**Calculated minimum direct gaps of crystals of space group Pmm2**

For 11 crystals of space group Pmm2 we calculated the minimum direct gaps with PBE in CP2K 2026.2. The values are set out in the following table. The mean atomic mass is derived from the formula, not from the calculations.

| crystal | mean atomic mass (u) | minimum direct gap (eV) |
|---|---|---|
| HgPbSeS | 130 | 0.877 |
| Al2In2As3P | 67 | 0.638 |
| BaTiH2Se2 | 58 | 0.659 |
| SrZr2PbO6 | 57 | 3.407 |
| Na2Ag2BrCl3 | 56 | 2.282 |
| BaSrZr2O6 | 50 | 3.511 |
| Zr2HfSiO8 | 43 | 1.591 |
| BaMgTi2O6 | 35 | 3.010 |
| YSc6AlN8 | 31 | 0.163 |
| LiTi2AlO6 | 23 | 3.173 |
| TiSi3O8 | 22 | 1.631 |

BaSrZr2O6 shows the largest minimum direct gap in the table, at 3.511 eV, whilst YSc6AlN8 shows the smallest, at 0.163 eV. The mean atomic mass shows no clear dependence on the minimum direct gap in these results.